# Volume per atom and density for a set of crystals that contain niobium

Calculated volume per atom and density are given for 16 crystals that contain niobium. The calculations used PET-MAD-S 1.6 and were run in UPET.

```
crystal              volume per atom (Å³)  density (g/cm³)
LiNbO3 (R3c)                       10.538              4.7
NbW3C4 (Pm-3m)                     10.562             13.6
Ta3NbN5 (Cm)                       11.239             11.6
NbInO4 (P-4m2)                     11.270              6.7
Zr2Nb3N5 (R-3m)                    11.337              7.8
NbB (Cmcm)                         11.476              7.5
ZrNb2C3 (P-3m1)                    11.801              7.3
Zr2Nb2C3N (R-3m)                   12.017              7.2
TiNbSn2O6 (I4mm)                   13.317              5.9
TaNbPN (P1)                        13.541              9.8
NbW2MoSi6Ge2 (Pm)                  14.002              8.6
Hf3Nb3Al2C4 (P-3m1)                14.274              8.9
NbPd2 (Immm)                       15.640             10.8
NbMo3 (Immm)                       16.262              9.7
Nb2WMo2 (R-3m)                     16.717             11.2
KNbSe3 (R3m)                       27.730              4.4
```

Sorting the crystals by volume per atom gives no systematic ordering of the density. Density is computed as mean atomic mass divided by volume per atom, with mass in u and volume in Å³. Multiplying by 1.6605 gives the value in g/cm³. The density ranges from 4.4 g/cm³ for KNbSe3 to 13.6 g/cm³ for NbW3C4.